This table lists the Fermi velocity and maximum atomic spin moment of 10 crystals that contain nitrogen. We calculate all values with r2SCAN in VASP 6.6.1.

```
crystal          mean Fermi velocity (×10⁵ m/s)  max. spin moment of an atom (μB)
NbCrN2 (P4/mmm)                           5.706                              3.06
TaCrN2 (P-3m1)                            4.762                              2.79
TiCrN2 (P4/mmm)                           6.002                              2.67
TbN (rock salt)                           1.480                              5.90
HfCrN2 (P4/mmm)                           6.151                              3.02
NbCrN2 (P-6m2)                            2.015                              1.03
HfCrN2 (P-6m2)                            2.962                              2.85
TaVN2 (P4/mmm)                            4.389                              1.96
TiN (WC type)                             2.925                              0.62
HfCrN2 (P-3m1)                            5.048                              2.54
```

The table's largest maximum atomic spin moment belongs to TbN (5.90 μB), its smallest to TiN (0.62 μB). We see no clear link between the Fermi velocity and the maximum atomic spin moment across this table. HfCrN2 (P-6m2) and TiN have nearly the same Fermi velocity (2.962 ×10⁵ m/s and 2.925 ×10⁵ m/s) but clearly different maximum atomic spin moments (2.85 μB and 0.62 μB).